### Computed ionisation energy and band gap of films with (11-20) faces

The table below covers 11 films with (11-20) faces. Its columns give the ionisation energy and band gap. None of these values was measured. They come from HSE06 calculations in VASP 6.6.1. The crystal structures were relaxed beforehand with a different method, LDA.

```
crystal,crystal structure,film,ionisation energy (eV),band gap (eV)
ScAlN2(11-20),P-6m2,3.5 Å,4.28,2.18
Ga3SbP2(11-20),P3m1,4.0 Å,5.71,2.32
Mg4Se3S(11-20),R3m,6.2 Å,6.61,3.73
InSb(11-20),wurtzite,11.4 Å,5.06,1.46
BiSb(11-20),R3m,8.8 Å,4.50,0.32
Li5Br2Cl3(11-20),R-3m,5.4 Å,6.92,5.38
Si(11-20),P6_3/mmc,"11.4 Å, H-capped",5.03,1.76
Si2Ge2SnC(11-20),P3m1,3.8 Å,5.28,1.20
CdHgSeS(11-20),P3m1,8.4 Å,6.23,2.16
ScInCu2O4(11-20),P-3m1,8.1 Å,4.88,1.68
Zn2AsBr(11-20),R3m,4.1 Å,6.19,3.29
```

The ionisation energy spans a range from 4.28 eV for ScAlN2(11-20) to 6.92 eV for Li5Br2Cl3(11-20). In most cases a higher ionisation energy goes with a larger band gap. The tendency does not always hold. For Si2Ge2SnC(11-20) the ionisation energy is 5.28 eV, for ScAlN2(11-20) it is 4.28 eV. The band gap of Si2Ge2SnC(11-20) is 1.20 eV, which is smaller than the 2.18 eV of ScAlN2(11-20).